**Volume per atom and lattice parameter c for crystals of the CdI2 type**

For 13 crystals of the CdI2 type, the volume per atom and lattice parameter c were calculated in MACE 0.3.16 at the MACE-MPA-0+D3(BJ) level and are listed in the table. The column for mean atomic mass is taken from the formula of each crystal rather than calculated.

```
crystal,mean atomic mass (u),volume per atom (Å³),c (Å)
BaI2,130,50.15,6.59
HfSe2,112,23.91,6.01
MgI2,93,33.98,6.85
SnSe2,92,25.77,6.13
PtS2,86,18.27,5.02
ZrSe2,83,24.57,6.12
HfS2,81,21.59,5.78
SiSe2,62,20.67,6.00
SnS2,61,22.20,5.75
ZrS2,52,22.09,5.80
MgCl2,32,22.20,5.85
SiS2,31,18.13,5.91
BeCl2,27,18.27,6.03
```

Sorting by volume per atom roughly sorts by mean atomic mass too: a larger volume per atom mostly goes with a higher mean atomic mass. MgCl2 and PtS2 break the pattern. MgCl2 has the larger volume per atom, 22.20 Å³ to 18.27 Å³, but its mean atomic mass is lower, 32 u to 86 u. The volume per atom is largest for BaI2 and smallest for SiS2, with values of 50.15 Å³ and 18.13 Å³.